# Computed volume per atom and density of selected crystals of space group Cmc2_1 that contain selenium

This table reports calculated volume per atom and density for 11 crystals of space group Cmc2_1 that contain selenium. The calculations used r2SCAN in VASP 6.6.1.

```
crystal      volume per atom (Å³)  density (g/cm³)
MgZnCdTeSe2                 27.83            4.849
Ba2YInSe5                   30.39            5.301
Mg2HgSe2S                   26.05            4.666
Na2Se2S                     23.88            3.282
MgCd2TeSe2                  29.94            4.943
Cs2Se3                      39.16            4.263
MgZn2TeSe2                  25.83            4.721
Mg2CdSe2S                   25.83            3.761
LaTaSe4                     26.68            6.595
Mg2ZnSe2S                   23.78            3.537
Na2Se3                      24.63            3.815
```

Among the entries, the largest volume per atom belongs to Cs2Se3, at 39.16 Å³, and the smallest to Mg2ZnSe2S, at 23.78 Å³. In most cases, the volume per atom is larger where the density is higher. The tendency does not hold for LaTaSe4 relative to Cs2Se3: with 6.595 g/cm³ against 4.263 g/cm³, LaTaSe4 has the higher density, but its volume per atom of 26.68 Å³ is smaller than that of Cs2Se3, 39.16 Å³. Dividing the mean atomic mass in u by the volume per atom in Å³ and multiplying by 1.6605 gives the density in g/cm³. The 4 crystals that contain sulfur have a mean volume per atom of 24.88 Å³, the others one of 29.21 Å³. Whether each of these crystals can actually be made is not shown by such calculations. Some are known only on paper.